**Computed values of electron affinity, minimum direct gap and ionisation energy for sheets that contain antimony**

For 6 sheets that contain antimony, the electron affinity, minimum direct gap and ionisation energy given below were calculated with HSE03, using VASP. The structures used here had been relaxed previously with a separate method, PBE+D3(BJ).

```
crystal            form  electron affinity (eV)  minimum direct gap (eV)  ionisation energy (eV)
Sb2S3      single layer                    4.67                     1.78                     6.4
Bi3SbTe6       2 layers                    4.39                     0.73                     5.1
BiSbTe3        2 layers                    4.35                     0.65                     5.0
Sb2Te3         3 layers                    4.33                     0.38                     4.7
BiSb7Te12      2 layers                    4.20                     0.59                     4.8
Sb2Se3         2 layers                    4.18                     1.22                     5.3
```

The minimum direct gap ranges from 0.38 eV for Sb2Te3 to 1.78 eV for Sb2S3. The order of the crystals by minimum direct gap is identical to their order by ionisation energy, without exception.